**Films with (10-10) faces: work function and density of states near the Fermi level**

The table below lists the work function and density of states near the Fermi level of 10 films with (10-10) faces, which we calculate with LDA in SIESTA. The crystal structures used here are relaxed beforehand with PBEsol.

| crystal | crystal structure | film | work function (eV) | DOS within 0.2 eV of the Fermi level (states/eV per atom) |
|---|---|---|---|---|
| Pt2Si(10-10) | P-62m | 11.2 Å | 5.22 | 0.267 |
| NiBi(10-10) | NiAs type | 3.6 Å | 4.61 | 1.380 |
| Ge3C(10-10) | P6_3mc | 15.6 Å | 4.89 | 0.188 |
| WMo2(10-10) | CdI2 type | 3.8 Å | 4.06 | 1.109 |
| Ta2NbC3(10-10) | P-3m1 | 8.2 Å | 4.29 | 0.354 |
| NiPd(10-10) | R-3m | 5.4 Å | 4.98 | 1.776 |
| CrTe(10-10) | NiAs type | 7.0 Å | 4.70 | 0.586 |
| Hf2CN(10-10) | P-3m1 | 11.0 Å | 3.05 | 0.488 |
| Ti2NbN3(10-10) | P-3m1 | 10.4 Å | 3.82 | 0.445 |
| In5Sn(10-10) | R32 | 6.6 Å | 4.00 | 0.479 |

The table places NiPd(10-10) at one end of the density of states near the Fermi level range, with 1.776 states/eV per atom, and Ge3C(10-10) at the other, with 0.188 states/eV per atom. Sorting by density of states near the Fermi level does not bring the work function values into any clear order.

For the 3 crystals that contain carbon, the mean density of states near the Fermi level is 0.343 states/eV per atom. For all others it is 0.863 states/eV per atom. The density of states near the Fermi level of Hf2CN(10-10) (0.488 states/eV per atom) is close to that of In5Sn(10-10) (0.479 states/eV per atom), while their work functions differ clearly: 3.05 eV against 4.00 eV.